Listed below are 10 crystals that contain titanium with their elastic constant C13, mean nearest-neighbour distance, transverse speed of sound and elastic constant C44, as obtained from PET-OMat-S calculations in UPET 0.3.1.

| crystal | structure | C13 (GPa) | mean nearest-neighbour distance (Å) | transverse speed of sound (km/s) | C44 (GPa) |
|---|---|---|---|---|---|
| Hf4TiNbN6 | P3m1 | 189 | 2.2279 | 3.44 | 174 |
| Ti2NbC2N | I4mm | 132 | 2.1272 | 5.27 | 143 |
| Ti3Al2W3 | R32 | 129 | 2.5857 | 2.61 | 82 |
| Ti3Ta3Al2 | R32 | 117 | 2.6511 | 2.23 | 60 |
| TiNbCoRu | P4mm | 153 | 2.6320 | 2.92 | 78 |
| NaTiBrN | R3m | 25 | 2.3998 | 2.94 | 23 |
| Ti3Ru2Mo | P4/mmm | 126 | 2.6832 | 3.00 | 59 |
| MgTiO3 | R3c | 83 | 1.9015 | 4.43 | 61 |
| TiSiS4 | I4_1/amd | 58 | 2.1959 | 3.75 | 48 |
| TiAlCoRh | P4mm | 145 | 2.5678 | 3.05 | 85 |

The table shows a tendency for the mean nearest-neighbour distance to be smaller in crystals whose transverse speed of sound is higher. Against the trend, Ti3Ru2Mo, although its transverse speed of sound (3.00 km/s) is higher than that of Ti3Al2W3 (2.61 km/s), has a mean nearest-neighbour distance of 2.6832 Å, which is larger than the 2.5857 Å of Ti3Al2W3.